### Minimum direct gaps for a set of crystals that contain gold

Using GPAW with PBE0@PBE, the minimum direct gaps were calculated for 6 crystals that contain gold, and the table below gives the values. Structural relaxation had already been done with r2SCAN, and the calculations use those structures. The mean atomic mass follows from the chemical formula alone and is not a result of the calculations.

| crystal | minimum direct gap (eV) | mean atomic mass (u) |
|---|---|---|
| CsAuBr3 (I4/mmm) | 1.734 | 113.9 |
| CsAuI3 (I4/mmm) | 1.735 | 142.1 |
| CsAuCl3 (I4/mmm) | 1.999 | 87.2 |
| Rb3AuO (Pm-3m) | 2.206 | 93.9 |
| K3AuO (Pm-3m) | 2.662 | 66.1 |
| AlAuSeS (Cc) | 3.415 | 83.7 |

With 3.415 eV, AlAuSeS shows the largest minimum direct gap of the set, whereas CsAuBr3, at 1.734 eV, shows the smallest minimum direct gap. A tendency can be seen for the mean atomic mass to be lower in crystals whose minimum direct gap is larger. Against this trend, CsAuI3 has a larger minimum direct gap than CsAuBr3 (1.735 eV and 1.734 eV), but a mean atomic mass that is higher, 142.1 u as opposed to 113.9 u. Taken on their own, the 3 crystals that contain caesium give a mean minimum direct gap of 1.823 eV, against 2.761 eV for the rest. The minimum direct gap shows no steady trend through CsAuCl3 1.999 eV, CsAuBr3 1.734 eV, CsAuI3 1.735 eV, where a single element descends its group.